The table lists the maximum atomic spin moment, maximum gap near the Fermi level and change in volume per atom of 11 point defects in crystals that contain oxygen. All values were calculated with r2SCAN+rVV10 in the unnamed code.

```
crystal    crystal structure                      defect  max. spin moment of an atom (μB)  max. gap near the Fermi level (eV)  change in volume (%)
MoO3                  P2_1/m  Bi-doped, cell of 32 atoms                             0.881                               1.208                 1.501
MnNiHO3               Cmc2_1  Au-doped, cell of 24 atoms                             3.370                               1.322                 2.759
HfSiO4              I4_1/amd  Ru-doped, cell of 48 atoms                             2.605                               1.875                -0.470
TiO2                    Pnma  In-doped, cell of 24 atoms                             0.152                               2.924                 4.074
ScVO4               I4_1/amd  Hf-doped, cell of 48 atoms                             0.130                               3.004                 2.018
CrIn2TeO8               Cmmm   F-doped, cell of 24 atoms                             2.469                               0.608                 0.899
La2MgGeO6                R-3  Bi-doped, cell of 70 atoms                             0.187                               2.346                 2.983
NbGaO4                  C2/m                    16.7% Zn                             0.246                               3.511                 0.597
BiFeO3                   R3c  In-doped, cell of 40 atoms                             3.912                               1.815                 2.248
SiO2                   I-42d  Ga-doped, cell of 48 atoms                             0.131                               6.109                 1.571
ScTaO4                  P2/c  Hf-doped, cell of 24 atoms                             0.112                               4.552                 0.832
```

The maximum atomic spin moment mostly goes down as the maximum gap near the Fermi level goes up. In-doped BiFeO3 and F-doped CrIn2TeO8 go against this. In-doped BiFeO3 has the larger maximum gap near the Fermi level (1.815 eV against 0.608 eV), yet its maximum atomic spin moment is larger (3.912 μB against 2.469 μB).

Likewise, Ru-doped HfSiO4 has a larger maximum gap near the Fermi level than Bi-doped MoO3, at 1.875 eV against 1.208 eV, and still a larger maximum atomic spin moment, at 2.605 μB against 0.881 μB. In-doped BiFeO3 has the largest maximum atomic spin moment in the table, at 3.912 μB. Hf-doped ScTaO4 has the smallest maximum atomic spin moment, at 0.112 μB.